## Overview of substitution energy and change in volume per atom for point defects in crystals that contain silicon

For 12 point defects in crystals that contain silicon, the table lists substitution energy and change in volume per atom. These are calculated values, obtained with PET-OMat-S+D3(BJ) in UPET.

```
crystal	crystal structure	defect	substitution energy (eV)	change in volume (%)
Si4SnC5	R3m	Ge-doped, cell of 40 atoms	-1.804	-1.7
NaSi	C2/c	Ge-doped, cell of 32 atoms	-0.266	0.3
SiPbC2	P3m1	Al-doped, cell of 36 atoms	0.107	0.7
SiS2	Ibam	In-doped, cell of 48 atoms	1.634	1.0
ZrPtSi	Pnma	Cu-doped, cell of 24 atoms	1.700	-0.6
SiGeSn2O8	Pmmm	In-doped, cell of 48 atoms	1.722	0.7
Zr2SiGeO8	I-4	Ta-doped, cell of 48 atoms	2.052	-1.0
MgCu2SiS4	Pmn2_1	Sb-doped, cell of 32 atoms	2.572	2.9
SiGe3N4O2	P1	C-doped, cell of 30 atoms	3.085	1.0
Si2GeO6	C2	B-doped, cell of 36 atoms	3.549	-3.7
ZrHfSi2O8	I-4	B-doped, cell of 24 atoms	4.082	-2.1
MgZnSiGeO6	R3	Sb-doped, cell of 40 atoms	6.718	4.5
```

Sb-doped MgZnSiGeO6 has the highest substitution energy in the table, at 6.718 eV, and Ge-doped Si4SnC5 the lowest, at -1.804 eV. The change in volume per atom does not follow the substitution energy in any clear way in this set.

These are neutral defects, and the energies are for atoms swapped with the pure elements.